The following table contains calculated values: the maximum shift of a host atom and density of states near the Fermi level of 10 carbon vacancies in crystals that contain nitrogen, obtained with PBE in VASP 6.6.1.

```
crystal,crystal structure,defect,max. shift of a host atom (Å),DOS within 0.4 eV of the Fermi level (states/eV per atom)
ZrHf2CN2,P-3m1,"C vacancy, cell of 23 atoms",0.06,0.30
Hf4Al2CN,P-3m1,"C vacancy, cell of 31 atoms",0.06,0.41
Hf2Ti2CN3,R-3m,"C vacancy, cell of 31 atoms",0.05,0.37
HfNbCN,P3m1,"C vacancy, cell of 35 atoms",0.12,0.28
ZrHf3C3N,Pmmm,"C vacancy (next to 6 Hf), cell of 31 atoms",0.11,0.21
TiNbCN,P4/mmm,"C vacancy, cell of 31 atoms",0.08,0.42
Zr4C3N,Pm-3m,"C vacancy, cell of 31 atoms",0.09,0.24
Nb4C3N,Fmm2,"C vacancy (site 1 of 2), cell of 23 atoms",0.05,0.59
Ta3CN2,P-6m2,"C vacancy, cell of 23 atoms",0.03,0.30
Hf2CN,R-3m,"C vacancy, cell of 27 atoms",0.09,0.25
```

The maximum shift of a host atom and the density of states near the Fermi level tend to move in opposite directions: where the maximum shift of a host atom is larger, the density of states near the Fermi level is usually lower. An exception is the C vacancy in TiNbCN. Its maximum shift of a host atom of 0.08 Å exceeds the 0.03 Å of the C vacancy in Ta3CN2, but its density of states near the Fermi level, 0.42 states/eV per atom, is higher than that of the C vacancy in Ta3CN2, 0.30 states/eV per atom.